### Computed energy above the bulk and band gap for a set of single layers

For 10 single layers, the energy above the bulk and band gap given below were obtained from PBE+D3(BJ) calculations performed with GPAW 26.7.0.

| crystal | energy above the bulk (J/m²) | band gap (eV) |
|---|---|---|
| SiSnTe2S2 | 0.383 | 0.000 |
| LuNbS6 | 0.490 | 0.000 |
| Zn2NCl | 0.349 | 0.478 |
| GeS2 | 0.308 | 1.431 |
| TiPd2Te4Se2 | 0.785 | 0.000 |
| ZrP2H2O6 | 0.289 | 4.337 |
| TaNbMo2O11 | 0.479 | 2.495 |
| Zr2HfSnTe8 | 0.479 | 0.000 |
| LaYTe6 | 0.441 | 0.000 |
| MgCdBr2Cl2 | 0.192 | 3.627 |

The energy above the bulk is highest for TiPd2Te4Se2 (0.785 J/m²) and lowest for MgCdBr2Cl2 (0.192 J/m²). Crystals with a higher energy above the bulk tend to have a smaller band gap. One departure from the trend involves TaNbMo2O11 and SiSnTe2S2: TaNbMo2O11 has the higher energy above the bulk of the two (0.479 J/m² versus 0.383 J/m²) but the larger band gap (2.495 eV versus 0.000 eV). For the 4 crystals that contain tellurium, the mean energy above the bulk amounts to 0.522 J/m². The remaining crystals average 0.351 J/m².